## Calculated mean nearest-neighbour distance and density of crystals that contain silicon

I run PBEsol calculations in VASP 6.6.1 for 10 crystals that contain silicon, and the table shows the resulting mean nearest-neighbour distance and density. The mean atomic mass is not a calculated result. It follows from the formula alone.

| crystal | mean nearest-neighbour distance (Å) | density (g/cm³) | mean atomic mass (u) |
|---|---|---|---|
| PtMoSi (I4mm) | 2.55 | 12.484 | 106 |
| CoPd2Si6 (P-3m1) | 2.36 | 5.583 | 49 |
| WMoSi2C4 (P3m1) | 1.92 | 6.992 | 48 |
| WSiO4 (I4_1md) | 1.79 | 8.094 | 46 |
| AgSi3 (P6_3/mmc) | 2.71 | 5.098 | 48 |
| Ni2SiGe3 (Pn-3m) | 2.43 | 6.859 | 61 |
| MoSiGe (P4mm) | 2.61 | 7.739 | 66 |
| Ni8Si7Ge (R3) | 2.35 | 6.754 | 46 |
| Zr3HfSi4Ge4 (C222) | 2.67 | 7.045 | 71 |
| Si8GeC (R3m) | 2.22 | 2.807 | 31 |

As a rule, though not a strict one, a crystal with a higher mean atomic mass also has a larger mean nearest-neighbour distance. Against this tendency, PtMoSi has a higher mean atomic mass than AgSi3 (106 u against 48 u) and yet a smaller mean nearest-neighbour distance (2.55 Å against 2.71 Å). AgSi3 has the largest mean nearest-neighbour distance in the table, 2.71 Å, and WSiO4 the smallest, 1.79 Å.